For 8 crystals that contain rubidium, we calculated the minimum direct gaps with r2SCAN as implemented in Quantum ESPRESSO. Structural relaxation was carried out earlier with a separate method, PBEsol. The mean atomic mass in the table is not a result of the calculations. It follows directly from the chemical formula.

| crystal | structure | mean atomic mass (u) | minimum direct gap (eV) |
|---|---|---|---|
| RbK5Cl6 | C2/m | 41 | 5.754 |
| Cs5RbCl6 | P-3m1 | 80 | 5.541 |
| RbK5Br6 | C2/m | 63 | 4.997 |
| RbBr | CsCl type | 83 | 4.966 |
| RbK5I6 | C2/m | 87 | 4.613 |
| RbLaS2 | R-3m | 72 | 3.130 |
| Rb2S | antifluorite | 68 | 2.778 |
| Rb2Zr2O5 | P4/mmm | 48 | 2.258 |

We find no clear link between the mean atomic mass and the minimum direct gap in this set.